The maximum atomic spin moments shown here were calculated for 9 crystals that contain zirconium with VASP at the rSCAN level. The crystal structures had been relaxed with PBE before these calculations. Unlike the other values, the mean atomic mass comes directly from the formula.

```
crystal,max. spin moment of an atom (μB),mean atomic mass (u)
ZrCu (CsCl type),0.00,77.39
ZrHfTiVO8 (Cmm2),1.00,41.38
Ba2ZrVO6 (P4/mmm),1.02,51.28
Zr3CoPd2Ge3 (Amm2),1.26,84.81
Zr2TiAl (Heusler),1.51,64.32
ZrFe3Mo3Ge6 (Cmm2),2.65,75.57
ZrFe3Mo3Sn6 (Cmm2),2.79,96.84
ZrHfCr3N5 (Imm2),2.94,49.57
ZrHf2Cr2N5 (I4/mmm),2.98,62.22
```

Mean atomic mass and maximum atomic spin moment do not appear to be linked in any clear way here. The maximum atomic spin moment ranges from 0.00 μB for ZrCu to 2.98 μB for ZrHf2Cr2N5.